Crystals of space group R3m that contain oxygen: density, mean nearest-neighbour distance and effective electron mass

For this exercise I calculated the density, mean nearest-neighbour distance and effective electron mass of 18 crystals of space group R3m that contain oxygen with PBE+D3(BJ), running VASP, and collected the results in the table below.

| crystal | density (g/cm³) | mean nearest-neighbour distance (Å) | electron mass (mₑ) |
|---|---|---|---|
| Bi2TeSeO | 8.567 | 2.7586 | 0.2 |
| Y2TeSeO | 5.936 | 2.6224 | 0.5 |
| CaMg2HgO4 | 6.260 | 2.2287 | 0.4 |
| YAlO3 | 4.325 | 2.0656 | 0.3 |
| ScAlO3 | 3.569 | 1.9770 | 0.8 |
| RbKBr2O8 | 2.761 | 1.9222 | 0.6 |
| AlGaO3 | 4.631 | 1.8580 | 0.3 |
| RbNaBr2O8 | 2.606 | 1.8348 | 0.7 |
| TaNbMo2O11 | 4.541 | 1.8120 | 0.7 |
| TaVW2O11 | 5.720 | 1.7960 | 0.8 |
| TaVWMoO11 | 5.092 | 1.7880 | 0.8 |
| TaVMo2O11 | 4.467 | 1.7809 | 0.8 |
| Ca3AsPO8 | 3.731 | 1.7801 | 0.5 |
| RbLiBr2O8 | 2.328 | 1.7735 | 1.0 |
| LiAsO3 | 2.916 | 1.7114 | 0.4 |
| AgAuCl2O8 | 3.268 | 1.6027 | 0.5 |
| LiPO3 | 1.864 | 1.5607 | 0.7 |
| LiNO3 | 2.029 | 1.4121 | 2.6 |

The largest mean nearest-neighbour distance in the table belongs to Bi2TeSeO (2.7586 Å), the smallest to LiNO3 (1.4121 Å). Crystals with a larger mean nearest-neighbour distance mostly have a higher density as well. Not every pair fits. The density of ScAlO3 is lower than that of TaVWMoO11 (3.569 g/cm³ against 5.092 g/cm³), although the mean nearest-neighbour distance of ScAlO3 is larger (1.9770 Å against 1.7880 Å). I also find an exception in RbKBr2O8 and TaVMo2O11. With a larger mean nearest-neighbour distance than TaVMo2O11 (1.9222 Å versus 1.7809 Å), RbKBr2O8 still has a lower density, 2.761 g/cm³ versus 4.467 g/cm³. I find a steady rise in the mean nearest-neighbour distance along RbLiBr2O8 1.7735 Å, RbNaBr2O8 1.8348 Å, RbKBr2O8 1.9222 Å, a series in which just one element moves down a group. Compare TaVW2O11 and RbLiBr2O8: almost equal in mean nearest-neighbour distance, at 1.7960 Å and 1.7735 Å, yet far apart in density, at 5.720 g/cm³ and 2.328 g/cm³.